**Calculated bulk modulus, Poisson's ratio, density and elastic constant C11 of elemental crystals**

Calculations with PET-OMAD-S, carried out in UPET, provide the bulk modulus, Poisson's ratio, density and elastic constant C11 of the 10 elemental crystals listed in the table below.

| crystal | bulk modulus (GPa) | Poisson's ratio | density (g/cm³) | C11 (GPa) |
|---|---|---|---|---|
| C (diamond) | 424 | 0.0946 | 3.553 | 960.38 |
| Hf (fcc) | 110 | 0.3752 | 13.697 | 124.71 |
| Hf (hcp) | 95 | 0.2944 | 13.649 | 154.16 |
| Sn (I4_1/amd) | 54 | 0.3984 | 7.361 | 66.64 |
| Sn (Pm-3m) | 50 | 0.3607 | 7.086 | 120.49 |
| Sc (fcc) | 49 | 0.2901 | 3.168 | 72.29 |
| Y (fcc) | 37 | 0.2384 | 4.796 | 57.34 |
| Tl (bcc) | 34 | 0.4211 | 11.913 | 35.66 |
| Te (P3_221) | 33 | 0.1814 | 6.655 | 49.80 |
| K (fcc) | 3 | 0.3461 | 0.914 | 3.61 |

The highest bulk modulus in the table belongs to C, at 424 GPa, while the lowest is that of K, at 3 GPa. The bulk modulus and the elastic constant C11 tend to increase together: crystals with a higher bulk modulus mostly show a higher elastic constant C11. Compared with Hf (hcp), Hf (fcc) has the higher bulk modulus (110 GPa against 95 GPa) and nevertheless the lower elastic constant C11 (124.71 GPa against 154.16 GPa), contrary to the tendency.